Below are the elastic constant C12, formation energy, density of states near the Fermi level and mean nearest-neighbour distance of 9 crystals of space group I4/mmm. They were calculated with the unnamed plane-wave code, using PBEsol.

| crystal | C12 (GPa) | formation energy (eV/atom) | DOS within 0.2 eV of the Fermi level (states/eV per atom) | mean nearest-neighbour distance (Å) |
|---|---|---|---|---|
| Al2Pt | 171.25 | -0.721 | 0.24 | 2.5825 |
| FeCo4Ni4 | 90.56 | -0.013 | 1.02 | 2.4430 |
| LiNi8 | 71.61 | 0.028 | 1.54 | 2.4296 |
| GaCu2 | 139.66 | -0.090 | 0.25 | 2.5287 |
| WAs2 | 72.14 | 0.177 | 0.63 | 2.6482 |
| ThMn2Ge2 | 151.12 | -0.492 | 0.52 | 2.5473 |
| V3Ni2 | 120.60 | -0.174 | 0.91 | 2.4883 |
| HfH2 | 107.24 | -0.581 | 0.17 | 2.0304 |
| Hf2WC3 | 231.49 | -0.621 | 0.35 | 2.2088 |

The calculated elastic constant C12 was highest for Hf2WC3 (231.49 GPa) and lowest for LiNi8 (71.61 GPa). Crystals with a higher elastic constant C12 mostly had a lower formation energy. GaCu2 and HfH2 did not follow this tendency. GaCu2 had the higher elastic constant C12 of the two (139.66 GPa against 107.24 GPa), but its formation energy of -0.090 eV/atom was higher than the -0.581 eV/atom of HfH2. Of the entries, 3 contain nickel. Their mean elastic constant C12 was 94.26 GPa, compared with 145.48 GPa for the others.